Calculated density of states near the Fermi level, net spin moment per atom and degree of spin polarisation near the Fermi level of crystals that contain iron

We collect here the density of states near the Fermi level, net spin moment per atom and degree of spin polarisation near the Fermi level of 11 crystals that contain iron. Each value was computed with PBEsol using GPAW 26.7.0. Before these calculations, all structures had been relaxed with PBE.

\begin{tabular}{lrrr}
\hline
crystal & DOS within 0.2 eV of the Fermi level (states/eV per atom) & net moment per atom (μB) & degree of spin polarisation (\%) \\
\hline
Ba2FeMoO6 (Fm-3m) & 0.21 & 0.40 & 100.0 \\
K2FeCoSe4 (C2) & 0.49 & 0.13 & 84.6 \\
ScFe2RuO6 (R3) & 0.42 & 0.10 & 81.0 \\
FeCo3 (P4/mmm) & 1.08 & 1.87 & 65.4 \\
Fe4Pd (R-3m) & 0.92 & 2.24 & 63.4 \\
FeSi (P6/mmm) & 0.73 & 0.57 & 61.6 \\
Fe5Pd (P-3m1) & 1.06 & 2.27 & 57.5 \\
YFeAsS (P4/nmm) & 0.60 & 0.46 & 54.9 \\
Fe2CoCu (P2/m) & 0.87 & 1.67 & 53.2 \\
Fe3CoNi2 (P4/mmm) & 0.89 & 1.76 & 51.9 \\
FeNiIr2 (P4/mmm) & 1.26 & 0.85 & 16.4 \\
\hline
\end{tabular}

Where the density of states near the Fermi level is higher, the net spin moment per atom is usually larger as well. A counterexample is found in FeNiIr2 and Fe4Pd. With 1.26 states/eV per atom against 0.92 states/eV per atom, FeNiIr2 has the higher density of states near the Fermi level. With 0.85 μB against 2.24 μB, its net spin moment per atom is still smaller than that of Fe4Pd. The density of states near the Fermi level ranges from 0.21 states/eV per atom for Ba2FeMoO6 to 1.26 states/eV per atom for FeNiIr2.